Below are 8 films that contain arsenic with their work function and density of states near the Fermi level. The values come from revPBE calculations run in GPAW. Before these calculations, the structures had been relaxed with PBE.

| crystal | crystal structure | film | work function (eV) | DOS within 0.2 eV of the Fermi level (states/eV per atom) |
|---|---|---|---|---|
| Cu2As(001) | P4/nmm | 11.9 Å | 4.597 | 0.420 |
| NaFeAs(100) | – | 8 Å, As at the surface | 3.080 | 0.484 |
| CoNiAs2(11-20) | – | 7 Å, Co at the surface | 4.849 | 0.599 |
| NiAs(11-20) | – | 7 Å, Ni at the surface | 4.775 | 0.629 |
| Na2GaFe2As(100) | – | 8 Å, Ga at the surface | 3.184 | 0.692 |
| MnNiAs2(11-20) | – | 7 Å, Mn at the surface | 4.614 | 0.727 |
| TiAlAs(010) | Fdd2 | 4.4 Å | 3.838 | 0.737 |
| Na2Fe2SnAs(100) | – | 8 Å, Sn at the surface | 3.393 | 0.862 |

No clear trend links the work functions to the densities of states near the Fermi level in these data.